## A survey of crystals of space group Pm-3m: computed formation energies

For 12 crystals of space group Pm-3m, the formation energies listed in the table are results of calculations carried out with GPAW 26.7.0 at the PBE level. The column of mean atomic masses derives from the formulas and not from the calculations.

| crystal | formation energy (eV/atom) | mean atomic mass (u) |
|---|---|---|
| Ga3AlAs4 | −0.0704 | 67.0 |
| Sn3PbS4 | −0.4304 | 86.4 |
| SnPb3Te4 | −0.3647 | 156.3 |
| Ca3TlN | −0.6253 | 67.7 |
| Ca3SnS | −1.1097 | 54.2 |
| Na3SI | −1.1710 | 45.6 |
| Ca3SiS | −0.8172 | 36.1 |
| ZrTi3N4 | −1.6568 | 36.4 |
| SrCa3S4 | −2.1417 | 42.0 |
| ScGe4Sn3 | 0.0437 | 86.5 |
| Ca3GeS | −0.9365 | 45.0 |
| Ag8SeS3 | 0.0076 | 86.5 |

In most of these crystals a higher mean atomic mass is matched by a higher formation energy, although this holds as a tendency rather than a rule. One departure from the trend concerns Na3SI and Ca3SiS. Although the mean atomic mass of Na3SI is higher, at 45.6 u compared with 36.1 u, its formation energy is lower, −1.1710 eV/atom against −0.8172 eV/atom.

Likewise, Sn3PbS4 has a higher mean atomic mass than Ga3AlAs4, with 86.4 u against 67.0 u, but its formation energy of −0.4304 eV/atom is nonetheless lower than that of Ga3AlAs4, which is −0.0704 eV/atom. Descending a group in the series Ca3SiS −0.8172 eV/atom, Ca3GeS −0.9365 eV/atom, Ca3SnS −1.1097 eV/atom, with all other elements fixed, one finds the formation energy decreasing steadily.